The change in volume per atom and distance to the site's neighbours shown below were computed for 12 point defects in crystals that contain arsenic using PET-OMat-S in UPET 0.3.1.

| crystal | crystal structure | defect | change in volume (%) | mean distance to neighbours (Å) |
|---|---|---|---|---|
| Ag3AsO4 | P-43n | Si-doped, cell of 32 atoms | -2.36 | 1.664 |
| InAs | zinc blende | 6.25% Si | -1.53 | 2.445 |
| FeAs2 | Pnnm | 6.25% P | -1.16 | 2.331 |
| Ga5As2PN2 | Cm | 20% Si | -0.75 | 1.776 |
| PtAs2 | Pa-3 | 6.25% S | -0.47 | 2.490 |
| LiFeAs | P4/nmm | 25% Zn | -0.37 | 2.717 |
| GaAlAs2 | Cm | 11.1% Ge | 0.40 | 2.505 |
| Ga3SbAs2 | P3m1 | Te-doped, cell of 36 atoms | 0.61 | 2.739 |
| In4As3P | R3m | Se-doped, cell of 32 atoms | 0.67 | 2.784 |
| K4HgAsP | R3m | Ge-doped, cell of 28 atoms | 0.91 | 2.537 |
| TaAs | I4_1md | Bi-doped, cell of 36 atoms | 1.71 | 2.776 |
| In4SbAs2P | Amm2 | 25% Sn | 2.65 | 2.810 |

Among these crystals, In4SbAs2P with 25% Sn has the largest distance to the site's neighbours, at 2.810 Å, while Si-doped Ag3AsO4 has the smallest, at 1.664 Å. Crystals with a larger change in volume per atom tend to have a larger distance to the site's neighbours as well. Among the departures from this tendency is Ga5As2PN2 with 20% Si. Its change in volume per atom of -0.75 % exceeds the -1.53 % of InAs with 6.25% Si, whereas its distance to the site's neighbours (1.776 Å) is smaller than the 2.445 Å found for InAs with 6.25% Si.